**Computed surface energy and mean nearest-neighbour distance for films with (110) faces**

The following table gives the surface energy and mean nearest-neighbour distance of 19 films with (110) faces, as calculated with SevenNet-0 in SevenNet.

\begin{tabular}{lrrrr}
\hline
crystal & crystal structure & film & surface energy (J/m²) & mean nearest-neighbour distance (Å) \\
\hline
Mg2Pb(110) & antifluorite & 14.7 Å & 0.46 & 2.9742 \\
Co3Ru2Si5(110) & P4/mmm & 6.1 Å & 0.78 & 2.3664 \\
ZnNi(110) & P4/mmm & 7.5 Å & 1.41 & 2.4819 \\
SnSiO4(110) & C222\_1 & 5.3 Å & 0.37 & 1.7119 \\
Al2CoCu(110) & P4/mmm & 8.0 Å & 1.34 & 2.4475 \\
NiPt3S4(110) & Pmmm & 12.0 Å & 0.43 & 2.2471 \\
Y2Sc2InN5(110) & I4/mmm & 9.5 Å & 0.82 & 2.2579 \\
ScPdSb(110) & half-Heusler & 11.1 Å & 0.94 & 2.6939 \\
FePt(110) & P4/mmm & 7.6 Å & 1.50 & 2.5741 \\
ThS(110) & rock salt & 8.0 Å & 0.81 & 2.8082 \\
Al3Cu(110) & P4/mmm & 7.9 Å & 0.68 & 2.6108 \\
Fe3Co2Pt(110) & P4/mmm & 7.8 Å & 1.90 & 2.4351 \\
TiSi(110) & rock salt & 7.2 Å & 1.62 & 2.5499 \\
Nb4WMo5(110) & P4/mmm & 9.0 Å & 2.44 & 2.6629 \\
MgSc(110) & CsCl type & 5.0 Å & 0.86 & 3.1255 \\
In2TeSe(110) & P4/mmm & 9.2 Å & 0.09 & 2.9191 \\
MnCo2Ni(110) & Pmm2 & 6.1 Å & 1.45 & 2.4339 \\
Ga2FePt(110) & P4/mmm & 10.5 Å & 0.86 & 2.5639 \\
MgNi2Sn(110) & Heusler & 12.9 Å & 0.82 & 2.5945 \\
\hline
\end{tabular}

No clear relation between the mean nearest-neighbour distance and the surface energy was evident in this table. Although the mean nearest-neighbour distance of ScPdSb(110), 2.6939 Å, was close to that of Nb4WMo5(110), 2.6629 Å, their surface energy differed markedly, at 0.94 J/m² and 2.44 J/m². The largest mean nearest-neighbour distance in the table was found for MgSc(110) (3.1255 Å), the smallest for SnSiO4(110) (1.7119 Å).